We calculate maximum gap near the Fermi level and change in volume per atom for 17 aluminium-doped crystals that contain germanium with PBEsol, using GPAW, and list them below.

```
crystal    crystal structure                      defect  max. gap near the Fermi level (eV)  change in volume (%)
Si3GeO8                   C2  Al-doped, cell of 24 atoms                                4.37                   3.8
ZrHfGe2O8              I-4m2  Al-doped, cell of 36 atoms                                4.01                  -0.1
Si5GeN8                  I-4  Al-doped, cell of 28 atoms                                3.51                   1.5
Ge3N4                  Fd-3m  Al-doped, cell of 28 atoms                                2.07                   0.2
GeO2                P4_2/mnm  Al-doped, cell of 24 atoms                                1.87                  -0.2
GeSnO4               P-42_1m  Al-doped, cell of 24 atoms                                1.55                  -3.0
BeGeP2                 I-42d  Al-doped, cell of 32 atoms                                0.80                   1.8
Ge3Sn3N8                R-3m  Al-doped, cell of 28 atoms                                0.76                  -2.5
Si5Ge                  I-4m2  Al-doped, cell of 30 atoms                                0.40                   0.9
Si2Ge                   P3m1  Al-doped, cell of 24 atoms                                0.37                   1.1
Si3Ge                   C2/m  Al-doped, cell of 32 atoms                                0.35                   0.4
SiGe                      Cm  Al-doped, cell of 30 atoms                                0.34                   0.6
Si7Ge5                    Cm  Al-doped, cell of 24 atoms                                0.26                   0.6
Si9Ge7                    Pm  Al-doped, cell of 32 atoms                                0.24                   0.8
Si4Ge5Sn                  Cm  Al-doped, cell of 30 atoms                                0.24                   0.6
Si5Ge6Sn                Pmm2  Al-doped, cell of 24 atoms                                0.21                   0.9
SiGe3                    R3m  Al-doped, cell of 28 atoms                                0.21                   0.8
```

No clear trend links maximum gap near the Fermi level to change in volume per atom in this table. Splitting the table gives a mean maximum gap near the Fermi level of 2.95 eV for the 4 crystals that contain oxygen and 0.75 eV for the rest.